Band gap and effective hole mass in crystals of three elements

Using SIESTA and the AM05 method, we computed the band gap and effective hole mass for 7 crystals of three elements, and the table gathers them in one place. These calculations start from structures that had already been relaxed, using PBEsol rather than the method applied here.

```
crystal           band gap (eV)  hole mass (mₑ)
Ga2BP3 (I-4m2)             0.58           0.243
Y5GaN6 (P-6m2)             1.01           0.298
Sc5GaN6 (P-6m2)            0.92           0.305
Na2Pd3Se4 (Fddd)           0.44           0.948
LiTaO3 (R-3c)              3.16           1.691
LiNbO3 (R3c)               3.38           1.853
AlGaO3 (C2/m)              3.25           4.164
```

No crystal here exceeds LiNbO3 in band gap, which reaches 3.38 eV, and none falls below Na2Pd3Se4, at 0.44 eV. As a rule of thumb, the effective hole mass follows the band gap here. A crystal whose band gap is larger mostly has an effective hole mass that is larger. The tendency does not hold everywhere. Compared with Na2Pd3Se4, Y5GaN6 has a larger band gap (1.01 eV against 0.44 eV) but a smaller effective hole mass (0.298 mₑ against 0.948 mₑ). Of the crystals in the table, 3 contain oxygen. Their mean band gap is 3.26 eV, against 0.74 eV for the others.